## Calculated mean nearest-neighbour distance and density of crystals of three elements

For 15 crystals of three elements I calculated the mean nearest-neighbour distance and density with PBE, running the calculations in VASP 6.6.1. The table lists the results.

\begin{tabular}{lrr}
\hline
crystal & mean nearest-neighbour distance (Å) & density (g/cm³) \\
\hline
WSiC2 (P3m1) & 1.95 & 8.4 \\
TiGeO3 (cubic perovskite) & 2.10 & 4.8 \\
Zn3Te2S (I-4m2) & 2.54 & 5.1 \\
Co4WMo3 (P-6m2) & 2.62 & 11.0 \\
K2LiAs (Cmcm) & 2.96 & 2.1 \\
Ti3AlSi (Pm-3m) & 2.49 & 3.4 \\
Al3InN4 (Pm-3m) & 2.14 & 5.3 \\
In3SbAs2 (Cm) & 2.71 & 5.3 \\
NaMo3O9 (P6/mmm) & 1.98 & 4.1 \\
YTaO4 (Pbcn) & 2.00 & 7.1 \\
Mn2NiAg (P4/mmm) & 2.61 & 7.9 \\
ZrPd6Mo (Pmm2) & 2.74 & 10.9 \\
Cu3Se2S (P3m1) & 2.34 & 5.5 \\
TiWO5 (Pmma) & 1.88 & 6.1 \\
Be4CdSe5 (I-4m2) & 2.30 & 4.6 \\
\hline
\end{tabular}

The mean nearest-neighbour distance and the density do not follow each other in any clear way here. In3SbAs2 and ZrPd6Mo show how far apart the density can be at nearly equal mean nearest-neighbour distance: 2.71 Å and 2.74 Å for the mean nearest-neighbour distance, 5.3 g/cm³ and 10.9 g/cm³ for the density.